Computed density of states near the Fermi level and maximum atomic spin moment across crystals of four elements

For 9 crystals of four elements, we calculated density of states near the Fermi level and maximum atomic spin moment with LDA, using Quantum ESPRESSO. The results are given in the following table. The crystal structures used here had been relaxed beforehand with PBE+D3(BJ). Unlike the other columns, the mean atomic mass is taken from the formula and not from the calculations.

| crystal | mean atomic mass (u) | DOS within 0.2 eV of the Fermi level (states/eV per atom) | max. spin moment of an atom (μB) |
|---|---|---|---|
| VPtSe2S2 (P3m1) | 78.01 | 0.460 | 1.171 |
| TaFeP2I2 (P-6m2) | 92.09 | 0.645 | 0.944 |
| VSbI4Cl4 (Pmmm) | 82.21 | 0.460 | 0.821 |
| LiVNCl (P-6m2) | 26.83 | 0.575 | 0.507 |
| TaReSe2S2 (P-6m2) | 98.20 | 0.760 | 0.006 |
| ReMoTeS3 (P3m1) | 84.32 | 0.504 | 0.002 |
| ReWTeSe3 (P3m1) | 122.43 | 0.593 | 0.001 |
| ReWSe2S2 (P3m1) | 98.69 | 0.482 | 0.001 |
| ReWTeS3 (P3m1) | 98.97 | 0.469 | 0.001 |

Among the entries, 5 contain rhenium. Their mean maximum atomic spin moment is 0.002 μB, compared with 0.861 μB for the rest. There is a general tendency for the mean atomic mass to be lower in crystals whose maximum atomic spin moment is larger. Not every pair follows the rule. For TaFeP2I2 the maximum atomic spin moment is 0.944 μB and for LiVNCl it is 0.507 μB, yet the mean atomic mass of TaFeP2I2 (92.09 u) is higher than that of LiVNCl (26.83 u).

It should be kept in mind that these calculations do not establish whether each crystal can actually be made. Some are known only as computed structures.